Shear modulus, Poisson's ratio, longitudinal speed of sound and minimum optical phonon frequency of crystals of space group Pa-3, calculated values

The table lists 11 crystals of space group Pa-3. For each, the shear modulus, Poisson's ratio, longitudinal speed of sound and minimum optical phonon frequency come from PET-OMAD-S calculations run in UPET 0.3.1.

```
crystal  shear modulus (GPa)  Poisson's ratio  longitudinal speed of sound (km/s)  min. optical phonon at Γ (cm⁻¹)
GeO2                     151            0.256                                 8.3                           180.66
NiP2                      84            0.283                                 7.4                           147.77
FeSe2                    108            0.188                                 6.0                           135.12
OsS2                     126            0.237                                 6.2                           134.57
RuSe2                    101            0.216                                 5.8                           131.41
OsSe2                     98            0.244                                 5.1                           111.59
CoSe2                     73            0.252                                 5.4                           108.29
FeTe2                     78            0.211                                 5.0                            94.32
RuTe2                     70            0.240                                 4.8                            90.94
RhTe2                     47            0.310                                 4.4                            59.63
MgTe2                     24            0.257                                 3.7                            51.14
```

The shear modulus is highest for GeO2 (151 GPa) and lowest for MgTe2 (24 GPa). Crystals with a higher shear modulus mostly have a higher minimum optical phonon frequency as well, though not without exceptions. An exception is OsS2: its shear modulus is higher than that of NiP2 (126 GPa against 84 GPa), yet its minimum optical phonon frequency is lower (134.57 cm⁻¹ against 147.77 cm⁻¹).